# Values of mean nearest-neighbour distance, density and formation energy in crystals that contain tantalum

For 12 crystals that contain tantalum I have put together the mean nearest-neighbour distance, density and formation energy below. None of these numbers are measured. They come from PBE calculations run in VASP. The mean atomic mass column did not need any calculation, since it comes straight from the chemical formula.

| crystal | mean nearest-neighbour distance (Å) | density (g/cm³) | formation energy (eV/atom) | mean atomic mass (u) |
|---|---|---|---|---|
| Li4Sc2TaNbS8 (C2/m) | 2.539 | 4.0 | -1.4226 | 41 |
| TaV5N6 (P-6m2) | 2.089 | 7.9 | -1.1412 | 43 |
| Ta2MoO8 (Cmmm) | 1.934 | 6.3 | -2.5025 | 53 |
| HfTiTaAl9 (Fmm2) | 2.720 | 5.5 | -0.3709 | 54 |
| LaTaO4 (Cmc2_1) | 2.040 | 7.6 | -3.2568 | 64 |
| TaNbAl2Pb4O12 (I4/mmm) | 2.106 | 8.9 | -2.1797 | 67 |
| Ta2Nb3N5 (C2) | 2.230 | 10.8 | -1.1683 | 71 |
| HfTaNbC3 (P-3m1) | 2.255 | 11.6 | -0.7823 | 81 |
| Ta4WMoC6 (P3m1) | 2.216 | 13.6 | -0.3740 | 90 |
| Ta3S2O2 (Pm) | 2.253 | 9.0 | -1.3240 | 91 |
| Ta3SbSe10 (Pm) | 2.508 | 5.5 | -0.3554 | 104 |
| Ta2ZnSn (Pmmm) | 2.832 | 12.5 | 0.1620 | 136 |

- Ta2ZnSn has the largest mean nearest-neighbour distance in the table, at 2.832 Å. The smallest mean nearest-neighbour distance belongs to Ta2MoO8, at 1.934 Å.
- There is a tendency for a higher formation energy to go with a larger mean nearest-neighbour distance. It is a tendency, not a strict rule.
- An example that does not fit is Ta4WMoC6, whose formation energy of -0.3740 eV/atom is higher than the -1.4226 eV/atom of Li4Sc2TaNbS8, while its mean nearest-neighbour distance, at 2.216 Å, is smaller than the 2.539 Å of Li4Sc2TaNbS8.